## Crystals of space group P6_222 that contain silicon: longitudinal speed of sound, lattice parameter c and density

Below are 6 crystals of space group P6_222 that contain silicon with their longitudinal speed of sound, lattice parameter c and density. All values were calculated with PBEsol using the unnamed code.

```
crystal	longitudinal speed of sound (km/s)	c (Å)	density (g/cm³)
SrPt2Si	4.1	7.264	10.6
TaSi2	6.6	6.550	9.2
WSi2	6.7	6.602	10.0
NbSi2	8.2	6.567	5.7
MoSi2	8.3	6.566	6.4
CrSi2	9.2	6.315	5.2
```

On the whole, the density falls as the longitudinal speed of sound rises. For WSi2 and TaSi2 the order is different: WSi2 has the higher longitudinal speed of sound (6.7 km/s versus 6.6 km/s), while its density (10.0 g/cm³) is higher than that of TaSi2 (9.2 g/cm³).